### Calculation results for crystals of three elements, Fermi velocity and density of states near the Fermi level

The unnamed code was used with r2SCAN to calculate the Fermi velocity and density of states near the Fermi level of 9 crystals of three elements. The table gives the results. Relaxation of the structures was done first, with PBE+D3(BJ).

| crystal | mean Fermi velocity (×10⁵ m/s) | DOS within 0.2 eV of the Fermi level (states/eV per atom) |
|---|---|---|
| InCuO2 (P4mm) | 5.705 | 0.292 |
| CuScO2 (P4/mmm) | 5.225 | 0.299 |
| GaCuO2 (P4mm) | 5.203 | 0.350 |
| AuBiS2 (P3m1) | 4.987 | 0.245 |
| TaAsCl (R3m) | 4.106 | 0.467 |
| ZrTeSe (P3m1) | 3.981 | 0.183 |
| InAuS2 (P3m1) | 3.736 | 0.167 |
| TlAuS2 (P3m1) | 3.239 | 0.323 |
| TaAsBr (R3m) | 2.109 | 0.937 |

Here the Fermi velocity does not follow the density of states near the Fermi level in any clear pattern. The density of states near the Fermi level ranges from 0.167 states/eV per atom for InAuS2 to 0.937 states/eV per atom for TaAsBr.